# Table of volume per atom, band gap and formation energy for crystals of space group Cmcm

11 crystals of space group Cmcm with their volume per atom, band gap and formation energy, calculated with PBE in the unnamed code. Measured band gaps are usually larger than those calculated with PBE.

| crystal | volume per atom (Å³) | band gap (eV) | formation energy (eV/atom) |
|---|---|---|---|
| SrBeO2 | 11.4 | 3.62 | -2.650 |
| Li2AgF5 | 14.5 | 0.42 | -1.975 |
| ZnGe2O5 | 11.2 | 1.23 | -1.479 |
| LiH2ClO | 11.5 | 5.38 | -1.371 |
| YAl2N3 | 11.0 | 1.80 | -1.042 |
| YGa2N3 | 11.8 | 0.66 | -0.437 |
| TiGe2 | 16.4 | 0.00 | -0.412 |
| YIn2N3 | 15.9 | 0.53 | -0.383 |
| SrAg2Hg | 25.4 | 0.00 | -0.298 |
| Mo3B | 13.3 | 0.00 | -0.190 |
| Cu3Se2S | 19.0 | 0.00 | -0.176 |

Band gap tends to fall as volume per atom rises in this table. Against the trend, LiH2ClO has a larger volume per atom than ZnGe2O5, 11.5 Å³ against 11.2 Å³, while its band gap of 5.38 eV is larger than the 1.23 eV of ZnGe2O5. 3 crystals contain oxygen. Their mean band gap is 3.41 eV, that of the others 0.43 eV.